A computational survey of lattice parameter a and formation energy in crystals of space group Pmm2 that contain selenium

The table lists the lattice parameter a and formation energy of 17 crystals of space group Pmm2 that contain selenium, calculated at the LDA level with SIESTA 5.4.2. The mean atomic mass is fixed by the chemical formula and therefore does not depend on the calculations.

| crystal | a (Å) | formation energy (eV/atom) | mean atomic mass (u) |
|---|---|---|---|
| CsTiSeO | 3.4978 | −1.77 | 68.94 |
| KTiSeO | 3.4579 | −1.77 | 45.48 |
| RbTiSeO | 3.4696 | −1.75 | 57.08 |
| TiTlSeO | 3.3507 | −1.45 | 86.80 |
| KGaSeO | 3.2996 | −1.31 | 50.95 |
| KInSeO | 3.5406 | −1.22 | 62.22 |
| Mg3CdTe2SeS | 4.3391 | −0.92 | 68.94 |
| Mg3CdTe3Se | 4.4603 | −0.77 | 80.89 |
| MgCdTeSe | 4.4012 | −0.72 | 85.82 |
| NbWMo2Se8 | 3.3111 | −0.70 | 91.70 |
| MgZnTeSe | 4.2147 | −0.69 | 74.06 |
| ReMo3Se8 | 3.2425 | −0.58 | 92.15 |
| MgHgTeSe | 4.4439 | −0.58 | 107.87 |
| ReWMo2Se8 | 3.2454 | −0.53 | 99.48 |
| BeCd2HgSe4 | 4.0454 | −0.45 | 93.79 |
| MgMnTeSe | 4.3033 | −0.40 | 71.45 |
| PdPtTeSe | 3.6973 | −0.05 | 127.02 |

Within this table, no clear relation between the formation energy and the lattice parameter a is apparent. Crystals that contain magnesium, 6 in number, show a mean lattice parameter a of 4.3604 Å, whereas the others show a mean of 3.4689 Å. Whether all of these crystals can actually be made is not determined by calculations of this type, and some exist only in theory.